Calculated change in volume per atom, distance to the site's neighbours and maximum gap near the Fermi level of silicon-doped crystals that contain arsenic

Calculations with PBE in the unnamed code give the change in volume per atom, distance to the site's neighbours and maximum gap near the Fermi level of the 8 silicon-doped crystals that contain arsenic listed here.

```
crystal,crystal structure,defect,change in volume (%),mean distance to neighbours (Å),max. gap near the Fermi level (eV)
GaB5As6,Cm,"Si-doped, cell of 36 atoms",-0.74,2.052,0.3
Al6Sb3AsP2,Cm,"Si-doped, cell of 48 atoms",-0.30,2.466,0.5
Al2SbAs,Cm,"Si-doped, cell of 24 atoms",-0.26,2.465,0.8
Ga3As2P,I-4m2,"Si-doped, cell of 30 atoms",-0.26,2.401,0.7
GaInAsP,I2_12_12_1,"Si-doped, cell of 32 atoms",-0.24,2.510,0.3
GaAlAs2,Pmn2_1,"Si-doped, cell of 32 atoms",0.00,2.431,0.9
Al6GaAs2P5,R3m,"Si-doped, cell of 42 atoms",0.05,2.435,0.9
BAs,zinc blende,"Si-doped, cell of 54 atoms",1.79,2.291,1.1
```

As a rule, the crystals with the larger change in volume per atom are also those whose maximum gap near the Fermi level is larger. The trend does not hold everywhere. Compared with Si-doped Al6Sb3AsP2, Si-doped GaInAsP has a larger change in volume per atom (-0.24 % against -0.30 %), but its maximum gap near the Fermi level is smaller (0.3 eV against 0.5 eV). Grouping the table shows a mean change in volume per atom of -0.24 % among the 5 crystals that contain gallium and of 0.41 % among the remainder. Of the crystals in the table, Si-doped BAs has the largest change in volume per atom at 1.79 %, and Si-doped GaB5As6 has the smallest, at -0.74 %.